Calculated mean nearest-neighbour distance and density for crystals of two elements

For 8 crystals of two elements I give here the mean nearest-neighbour distance and density. The values come from my own calculations with PBEsol, run in VASP. Mean atomic masses are taken from the formula of each crystal. They are not calculated results.

| crystal | mean nearest-neighbour distance (Å) | density (g/cm³) | mean atomic mass (u) |
|---|---|---|---|
| InBi (NiAs type) | 3.12 | 9.0 | 161.90 |
| GaBi (NiAs type) | 2.96 | 9.0 | 139.35 |
| In2Ir (I4/mcm) | 2.78 | 11.9 | 140.62 |
| La4O (Pm-3m) | 2.76 | 7.2 | 114.33 |
| Pd2Mo (Immm) | 2.71 | 11.8 | 102.93 |
| PtSi (I-4m2) | 2.47 | 12.1 | 111.58 |
| Si5Sn (P-3m1) | 2.39 | 3.2 | 43.19 |
| NiGe (zinc blende) | 2.27 | 6.1 | 65.66 |

The mean nearest-neighbour distance ranges from 2.27 Å for NiGe to 3.12 Å for InBi. Where one crystal has a higher mean atomic mass than another, its mean nearest-neighbour distance is usually larger too. The tendency does not hold for In2Ir and GaBi: with 140.62 u the mean atomic mass of In2Ir is higher than the 139.35 u of GaBi, while the mean nearest-neighbour distance of In2Ir, 2.78 Å, is smaller than that of GaBi, 2.96 Å.